# Table of density of states near the Fermi level and work function for films with (001) faces

For 7 films with (001) faces, we worked out the density of states near the Fermi level and work function. The method was PBEsol, and the program was GPAW. The table shows the values. The relaxation of the structures was done beforehand, with PBE.

```
crystal        crystal structure                    film  DOS within 0.2 eV of the Fermi level (states/eV per atom)  work function (eV)
TiSi2(001)                  Fddd                   8.6 Å                                                       0.77               3.740
TiGe2(001)                  Fddd                  11.0 Å                                                       0.75               4.225
Ta3Si5Ge(001)                 C2                   6.6 Å                                                       0.75               4.343
TiAlSi(001)                    –  7 Å, Al at the surface                                                       0.83               4.489
Ti2FeS4(001)                C2/m                   5.3 Å                                                       0.92               4.572
AlCo(001)                  P2_13                   9.2 Å                                                       1.23               4.591
LiO2(001)                   Pnnm                   6.6 Å                                                       0.78               4.832
```

The density of states near the Fermi level and the work function tend to rise together. A crystal with a higher density of states near the Fermi level usually has a larger work function too. The trend does not hold for Ti2FeS4(001) and LiO2(001). Ti2FeS4(001) has a density of states near the Fermi level of 0.92 states/eV per atom and LiO2(001) one of 0.78 states/eV per atom. Still, the work function of Ti2FeS4(001) is smaller: 4.572 eV against 4.832 eV. The largest work function belongs to LiO2(001), with 4.832 eV. The smallest work function belongs to TiSi2(001), with 3.740 eV.